### Calculated density of states near the Fermi level and work function of films that contain germanium

Here we compare 19 films that contain germanium in terms of their density of states near the Fermi level and work function. The values were computed with PBEsol, using VASP. All structures were first relaxed with PBE and then used as they were.

| crystal | crystal structure | film | DOS within 0.2 eV of the Fermi level (states/eV per atom) | work function (eV) |
|---|---|---|---|---|
| Ti2Si3Ge(100) | C2 | 8.5 Å | 0.492 | 4.279 |
| NbGe2(0001) | P6_222 | 11.4 Å | 0.782 | 4.314 |
| NiPdGe(001) | P4/nmm | 18.9 Å | 0.183 | 4.432 |
| Co2SiGe(100) | C2/m | 5.8 Å | 0.785 | 4.496 |
| TiMoSi2Ge2(100) | C2 | 6.3 Å | 0.697 | 4.417 |
| HfTiSi2Ge2(110) | F222 | 6.5 Å | 0.474 | 4.629 |
| PdGe(001) | Pnma | 9.5 Å | 0.520 | 4.602 |
| MoGe2(110) | I4/mmm | 9.4 Å | 0.664 | 4.365 |
| PdIrGe(100) | P4/nmm | 3.9 Å | 0.940 | 5.062 |
| GePb2C(11-20) | R3m | 8.2 Å | 0.377 | 3.862 |
| WGe(001) | P2_13 | 10.0 Å | 0.553 | 4.445 |
| Re2SiGe(100) | P2_1 | 14.6 Å | 0.695 | 4.599 |
| TiGe2(001) | Fddd | 8.8 Å | 0.943 | 4.155 |
| Ni3Si2Ge(001) | – | 8 Å, Ge at the surface | 0.396 | 4.601 |
| NiPd2IrGe2(001) | P-4m2 | 12.9 Å | 0.485 | 4.729 |
| SiGeC(11-20) | P3m1 | 5.0 Å | 0.247 | 4.702 |
| NiGe(100) | Pnma | 8.1 Å | 0.572 | 4.681 |
| Ni2SiGe(010) | Pmn2_1 | 16.0 Å | 0.449 | 4.714 |
| CoNiSiGe(010) | Pmc2_1 | 11.8 Å | 0.383 | 4.358 |

No clear connection between the density of states near the Fermi level and the work function emerges from these data. For the 4 crystals that contain palladium, the work function averages 4.706 eV. The other crystals in the table average 4.441 eV.